Here are 12 crystals of four elements. For each I give the density and band gap as I calculated them at the WC level with SIESTA.

| crystal | structure | density (g/cm³) | band gap (eV) |
|---|---|---|---|
| Sc2AgAsSe2 | I-4m2 | 4.41 | 1.02 |
| Zr2TiNbO8 | I-4 | 5.76 | 0.00 |
| LiTlSnSb2 | P-4m2 | 5.58 | 0.00 |
| ScAlIn2N4 | Cm | 5.31 | 1.32 |
| HfSi2SnO8 | I-4m2 | 6.14 | 2.49 |
| Sc2GeTe2Se2 | Imm2 | 5.29 | 0.26 |
| LiHf2InO6 | R3 | 7.86 | 3.76 |
| TiCoNi2Ge4 | Pm | 7.64 | 0.00 |
| ScTaPb2O6 | P4/mmm | 9.21 | 1.89 |
| Au2SnPbO4 | P-3m1 | 9.53 | 0.00 |
| Cu4SiCO6 | C2 | 3.90 | 1.54 |
| Au2HgSiSe4 | I-42m | 7.70 | 0.00 |

In this table, density does not follow band gap in any consistent direction. The 6 crystals that contain oxygen have a mean band gap of 1.61 eV. For the others it is 0.43 eV.